**Band gaps for crystals that contain tellurium**

We calculated the band gaps of 9 crystals that contain tellurium at the TASK level with GPAW. The values are listed in the table below. The crystal structures had previously been relaxed with r2SCAN. The mean atomic mass requires no calculation, being determined by the composition of each crystal.

| crystal | mean atomic mass (u) | band gap (eV) |
|---|---|---|
| BeTe (zinc blende) | 68 | 3.12 |
| Zn3BeTe4 (P-43m) | 89 | 2.97 |
| MgTe (NiAs type) | 76 | 2.79 |
| Cd4Te3Se (P-43m) | 114 | 1.80 |
| Ga2Te5 (I4/m) | 111 | 1.74 |
| TiRuTe (half-Heusler) | 92 | 1.16 |
| Ag2Te (Cmcm) | 114 | 0.96 |
| InCuTe2 (I-42d) | 108 | 0.78 |
| SnTe (rock salt) | 123 | 0.48 |

The values of band gap span the interval between 0.48 eV, for SnTe, and 3.12 eV, for BeTe. In most cases, a crystal whose mean atomic mass is higher has a band gap that is smaller. A comparison of Cd4Te3Se and InCuTe2 runs against this tendency. Cd4Te3Se has the higher mean atomic mass of the two (114 u against 108 u), while its band gap (1.80 eV) is larger than that of InCuTe2 (0.78 eV).